This data set lists the formation energy, heat capacity at 300 K, entropy at 298 K and elastic constant C12 of 7 crystals of three elements, all calculated with PET-OMAD-S in UPET.

```
crystal      structure  formation energy (eV/atom)  isobaric heat capacity at 300 K (J/(K·mol of atoms))  entropy at 298 K (J/(K·mol of atoms))  C12 (GPa)
Zn2SeS           P-4m2                      -0.743                                                    23                                   32.9       32.3
Li2PtSb          F-43m                      -0.674                                                    23                                   31.8       79.7
YInCu2         Heusler                      -0.351                                                    25                                   40.3       71.5
Ga4SbAs3         I-42m                      -0.252                                                    24                                   34.8       42.4
RuMoSi    half-Heusler                      -0.213                                                    23                                   25.2      186.2
In3SbP2          I-4m2                      -0.126                                                    23                                   36.8       27.5
CuGeP2           I-42d                      -0.054                                                    22                                   28.1       89.8
```

The elastic constant C12 and the entropy at 298 K tend to run in opposite directions here: a higher elastic constant C12 usually comes with a lower entropy at 298 K. YInCu2 and Zn2SeS go against this tendency. The elastic constant C12 of YInCu2 (71.5 GPa) is higher than that of Zn2SeS (32.3 GPa), yet its entropy at 298 K (40.3 J/(K·mol of atoms)) is higher than the entropy at 298 K of Zn2SeS (32.9 J/(K·mol of atoms)). RuMoSi has the highest elastic constant C12 in this set, 186.2 GPa, while In3SbP2 has the lowest, 27.5 GPa.